The table lists 9 sheets that contain indium together with their mean nearest-neighbour distance, energy above the bulk and band gap, as calculated with rVV10 in the unnamed code.

| crystal | form | mean nearest-neighbour distance (Å) | energy above the bulk (J/m²) | band gap (eV) |
|---|---|---|---|---|
| InSe | single layer | 2.6959 | 0.31 | 1.3 |
| GaIn5Se6 | single layer | 2.6450 | 0.32 | 1.3 |
| GaInS2 | 2 layers | 2.4737 | 0.32 | 1.1 |
| InGe2SbS5 | single layer | 2.6917 | 0.38 | 0.9 |
| In2SeS | 3 layers | 2.6325 | 0.32 | 0.6 |
| ScInTe3 | single layer | 2.8568 | 0.35 | 0.4 |
| InGeBiTe4 | 2 layers | 3.0297 | 0.44 | 0.2 |
| Al2InP3 | 2 layers | 2.5583 | 0.97 | 0.0 |
| Zn2In2S5 | 2 layers | 2.4243 | 0.79 | 0.0 |

The mean nearest-neighbour distance and the band gap don't seem to be connected in any clear way here. Compare GaIn5Se6 and In2SeS. Their mean nearest-neighbour distance values, 2.6450 Å and 2.6325 Å, are nearly equal, whereas their band gap values, 1.3 eV and 0.6 eV, are clearly apart. InGeBiTe4 comes out on top for mean nearest-neighbour distance with 3.0297 Å, while Zn2In2S5 sits at the bottom with 2.4243 Å.